Maximum gap near the Fermi level and distance to the site's neighbours of point defects in crystals that contain oxygen

Shown below are 15 point defects in crystals that contain oxygen with their maximum gap near the Fermi level and distance to the site's neighbours. All values were calculated with PBEsol using VASP.

| crystal | crystal structure | defect | max. gap near the Fermi level (eV) | mean distance to neighbours (Å) |
|---|---|---|---|---|
| Na2MgC2O6 | R-3 | Hg-doped, cell of 44 atoms | 2.49 | 2.66 |
| Ta2O5 | Pbam | Nb-doped, cell of 28 atoms | 2.86 | 1.92 |
| BiVO4 | I4_1/a | Si-doped, cell of 24 atoms | 1.48 | 2.13 |
| GeSn3O8 | P2/m | Bi-doped, cell of 24 atoms | 0.40 | 2.18 |
| BaTiO3 | Amm2 | 8.33% H | 1.98 | 2.12 |
| MgZn3O4 | P3m1 | 5.56% Ag | 0.82 | 2.21 |
| KBe2BO3F2 | R32 | Cl-doped, cell of 36 atoms | 5.73 | 2.04 |
| Al2SiO5 | P-1 | Mg-doped, cell of 32 atoms | 5.47 | 2.03 |
| RbLiTa2O6 | Pmm2 | 8.33% F | 2.05 | 2.24 |
| CdH2O2 | Cm | In-doped, cell of 30 atoms | 1.46 | 2.22 |
| SiO2 | P1 | Al-doped, cell of 24 atoms | 5.53 | 1.74 |
| HfO2 | P4_2/nmc | 6.25% N, −2% biaxial strain in the (001) plane | 3.51 | 2.07 |
| ZrHfO4 | P2_1 | 12.5% N | 2.18 | 2.13 |
| NaNO3 | R-3c | 25% Si | 2.54 | 1.57 |
| ZrTiO4 | C2/m | Nb-doped, cell of 36 atoms | 2.85 | 1.98 |

Of the crystals in the table, Cl-doped KBe2BO3F2 has the largest maximum gap near the Fermi level at 5.73 eV, and Bi-doped GeSn3O8 has the smallest, at 0.40 eV. The distance to the site's neighbours and the maximum gap near the Fermi level broadly move in opposite directions: where the distance to the site's neighbours is larger, the maximum gap near the Fermi level is mostly smaller. The trend does not hold everywhere. Compared with NaNO3 with 25% Si, Cl-doped KBe2BO3F2 has a larger distance to the site's neighbours (2.04 Å against 1.57 Å), but its maximum gap near the Fermi level is larger (5.73 eV against 2.54 eV). Cl-doped KBe2BO3F2 and HfO2 with 6.25% N have nearly the same distance to the site's neighbours (2.04 Å and 2.07 Å) but clearly different values of the maximum gap near the Fermi level: 5.73 eV and 3.51 eV.